Using RPBE in GPAW 26.7.0, we calculated the formation energy and mean nearest-neighbour distance of 7 crystals that contain iridium, and the results are collected in the table below. Unlike the other columns, the mean atomic mass was not calculated but simply read off the chemical formula.

| crystal | structure | formation energy (eV/atom) | mean atomic mass (u) | mean nearest-neighbour distance (Å) |
|---|---|---|---|---|
| IrMo | CsCl type | 0.313 | 144.1 | 2.73 |
| CuIr | CsCl type | 0.330 | 127.9 | 2.60 |
| CuIr | R-3m | 0.105 | 127.9 | 2.67 |
| IrMo | P-3m1 | 0.096 | 144.1 | 2.73 |
| PdIr | WC type | 0.190 | 149.3 | 2.76 |
| NiIrSi2 | P4mm | −0.448 | 76.8 | 2.39 |
| LaIrSi3 | I4mm | −0.813 | 83.1 | 2.57 |

A higher mean atomic mass tends to go with a larger mean nearest-neighbour distance in this table. Of all the crystals here, PdIr has the largest mean nearest-neighbour distance, at 2.76 Å, and NiIrSi2 the smallest mean nearest-neighbour distance, at 2.39 Å.